### Calculated distance to the site's neighbours and substitution energy: scandium-doped crystals that contain oxygen

The following 7 scandium-doped crystals that contain oxygen are listed with their distance to the site's neighbours and substitution energy, as calculated in UPET with PET-OMAD-S.

```
crystal,crystal structure,defect,mean distance to neighbours (Å),substitution energy (eV)
HfSiO4,Cmmm,"Sc-doped, cell of 24 atoms",2.07,1.956
Hf2GeSnO8,Immm,"Sc-doped, cell of 36 atoms",2.09,1.851
ZrHf2TiO8,I-42m,"Sc-doped, cell of 48 atoms",2.21,1.843
Sr2TiRuO6,P4/mmm,"Sc-doped, cell of 40 atoms",2.63,1.011
Sr3Ca2O5,C2/m,"Sc-doped, cell of 30 atoms",2.22,-0.875
CaCuO2,P4/mmm,"Sc-doped, cell of 32 atoms",2.30,-1.461
LaYAl2O6,Imm2,"Sc-doped, cell of 40 atoms",2.58,-1.629
```

In most cases, the larger the distance to the site's neighbours, the lower the substitution energy. Compare Sc-doped Sr2TiRuO6 and Sc-doped CaCuO2: distance to the site's neighbours 2.63 Å against 2.30 Å, substitution energy 1.011 eV against -1.461 eV. Here the larger distance to the site's neighbours comes with a substitution energy that is higher. For Sc-doped ZrHf2TiO8 and Sc-doped Sr3Ca2O5, distance to the site's neighbours is almost the same (2.21 Å, 2.22 Å), while substitution energy is clearly not (1.843 eV, -0.875 eV).

The defects are neutral. Energies refer to atoms exchanged with the pure elements.